## Calculated band gaps of crystals of space group P-6m2 that contain selenium

The band gaps given here for 6 crystals of space group P-6m2 that contain selenium come from revPBE calculations in GPAW. All calculations use structures relaxed earlier with rev-vdW-DF2. The mean atomic mass is not calculated but follows from the formula.

```
crystal  mean atomic mass (u)  band gap (eV)
ZrTeSe                   99.3          0.000
HfTeSe                  128.4          0.000
ReMoSe4                  99.7          0.000
MoTeSe                  100.8          0.567
WTeSe                   130.1          0.639
WMoSe4                   99.3          0.910
```

ReMoSe4 and MoTeSe have nearly the same mean atomic mass (99.7 u and 100.8 u) but clearly different band gap (0.000 eV and 0.567 eV). The mean atomic mass and the band gap show no clear relation in this table. Band gaps calculated with revPBE are usually smaller than measured ones.